GPAW 26.7.0 calculations at the PBE0@PBE level were carried out for 10 crystals of three elements, and the resulting minimum direct gaps are tabulated below. The geometries used here had been relaxed with PBEsol. The mean atomic mass given in the table is derived from the formula, not from the calculations.

| crystal | structure | mean atomic mass (u) | minimum direct gap (eV) |
|---|---|---|---|
| LiPN2 | I-42d | 16.5 | 6.675 |
| KClO3 | Pnma | 24.5 | 8.148 |
| MgGeO3 | C2/m | 29.0 | 5.457 |
| LiNbO3 | C2/m | 29.6 | 6.444 |
| Na4PbO4 | P-1 | 40.4 | 3.549 |
| GeSnS4 | I-4 | 53.3 | 3.740 |
| Al5Ga2As7 | C2 | 57.1 | 2.910 |
| InAgS2 | I-42d | 71.7 | 2.079 |
| Ba2AsCl | R-3m | 96.3 | 2.419 |
| CsPbBr3 | I4/mcm | 116.0 | 2.973 |

The mean atomic mass is mostly lower where the minimum direct gap is larger. Against this trend, the mean atomic mass of CsPbBr3 (116.0 u) is higher than that of InAgS2 (71.7 u), even though the minimum direct gap of CsPbBr3 (2.973 eV) is larger than that of InAgS2 (2.079 eV). Among the crystals listed, KClO3 has the largest minimum direct gap, at 8.148 eV, and InAgS2 the smallest, at 2.079 eV.